**Results for antimony-doped crystals: change in volume per atom, distance to the site's neighbours, density of states near the Fermi level and substitution energy**

Using Quantum ESPRESSO with PBE, I calculated the change in volume per atom, distance to the site's neighbours, density of states near the Fermi level and substitution energy of 11 antimony-doped crystals, and these are the values.

```
crystal,crystal structure,defect,change in volume (%),mean distance to neighbours (Å),DOS within 0.4 eV of the Fermi level (states/eV per atom),substitution energy (eV)
NbMoCN,P3m1,"Sb-doped, cell of 36 atoms",1.49,2.444,0.35,5.4
Ba2ZrNbO6,Fm-3m,"Sb-doped, cell of 40 atoms",3.20,2.222,0.14,4.6
W2MoSi4Ge2,Cm,"Sb-doped, cell of 27 atoms",2.10,2.749,0.20,1.6
Ge3C,P-3m1,"Sb-doped, cell of 32 atoms",2.40,2.567,0.18,1.4
Si6Ge5C,P3m1,"Sb-doped, cell of 36 atoms",1.55,2.571,0.11,1.0
LaAl2Ge2,P-3m1,"Sb-doped, cell of 30 atoms",1.93,2.767,0.38,0.4
AuSn,NiAs type,"Sb-doped, cell of 32 atoms",0.41,2.927,0.36,0.2
In2Pt,antifluorite,"Sb-doped, cell of 24 atoms",0.38,2.773,0.43,0.2
CuAuSnBi,P3m1,"Sb-doped, cell of 36 atoms",0.13,2.874,0.39,0.2
SiGeSn2,R3m,"Sb-doped, cell of 28 atoms",0.34,2.776,0.22,0.1
Rb2Sc2Bi2S,I4/mmm,"Sb-doped, cell of 35 atoms",-0.39,3.108,0.28,-0.3
```

The highest substitution energy I found is that of Sb-doped NbMoCN (5.4 eV). The lowest substitution energy is that of Sb-doped Rb2Sc2Bi2S (-0.3 eV). As a tendency, the crystals whose distance to the site's neighbours is larger have a lower substitution energy. This does not hold for Sb-doped AuSn and Sb-doped SiGeSn2. With 2.927 Å against 2.776 Å, Sb-doped AuSn has the larger distance to the site's neighbours, yet its substitution energy is higher: 0.2 eV against 0.1 eV. Split by whether they contain carbon, the crystals give mean substitution energies of 2.6 eV (the 3 that do) and 0.9 eV (the rest). I treat the defects as neutral and give their energies for exchange of atoms with the pure elements.